# Calculated mean nearest-neighbour distance, formation energy and density of states near the Fermi level of crystals of two elements

Below are 10 crystals of two elements with their mean nearest-neighbour distance, formation energy and density of states near the Fermi level. All values are calculated, with SCAN in GPAW.

```
crystal    structure  mean nearest-neighbour distance (Å)  formation energy (eV/atom)  DOS within 0.2 eV of the Fermi level (states/eV per atom)
TiN      zinc blende                                 1.98                      -1.636                                                      0.373
TaS4          P4/mcc                                 2.26                      -0.643                                                      0.201
TaP          WC type                                 2.52                      -0.962                                                      0.143
TaSe4         P4/mcc                                 2.57                      -0.521                                                      0.228
In3Ni2         P-3m1                                 2.61                      -0.231                                                      0.306
MnRh       CsCl type                                 2.62                      -0.407                                                      0.791
FePd       CsCl type                                 2.63                      -0.101                                                      0.998
MgAl       CsCl type                                 2.93                       0.071                                                      0.360
CaGa2    cubic Laves                                 2.94                      -0.507                                                      0.431
PtBi       CsCl type                                 3.00                       0.079                                                      0.432
```

I find that a higher formation energy usually goes with a larger mean nearest-neighbour distance here. The tendency does not hold for In3Ni2 and CaGa2. The formation energy of In3Ni2 is higher (-0.231 eV/atom against -0.507 eV/atom), but its mean nearest-neighbour distance (2.61 Å) is smaller than that of CaGa2 (2.94 Å). The mean nearest-neighbour distance of PtBi, 3.00 Å, is the largest in the table, and that of TiN, 1.98 Å, is the smallest.